The volume per atom, Debye temperature and longitudinal speed of sound of 12 crystals that contain germanium have been calculated with SevenNet-0, using SevenNet. The results are collected in the following table.

```
crystal           volume per atom (Å³)  elastic Debye temperature (K)  longitudinal speed of sound (km/s)
Mg2SiGeN4 (P2_1)                11.436                            695                                8.49
SiGeSn2O8 (Pmmm)                10.821                            620                                7.56
HfGeO4 (Pc)                     10.732                            477                                6.01
MgSiGeSnN4 (P1)                 12.972                            456                                6.01
Si3Ge (P-4m2)                   21.120                            436                                6.65
BaGe2O5 (P-1)                   13.214                            386                                4.76
TaVSi2Ge2 (C2)                  14.869                            363                                5.43
SiGe (Imm2)                     22.041                            348                                5.44
Mg2Ge2As3P (C2)                 24.724                            237                                4.40
Re2SiGe (P2_1)                  14.462                            209                                4.26
ScGeSbTe4 (Cccm)                30.996                            198                                3.43
GeSn3F8 (C2)                    19.014                            139                                1.83
```

The longitudinal speed of sound ranges from 1.83 km/s for GeSn3F8 to 8.49 km/s for Mg2SiGeN4. Crystals with a higher longitudinal speed of sound tend to have a higher Debye temperature as well. One exception is given by SiGe, whose longitudinal speed of sound (5.44 km/s) is higher than that of BaGe2O5 (4.76 km/s) while its Debye temperature (348 K) is lower than that of BaGe2O5 (386 K).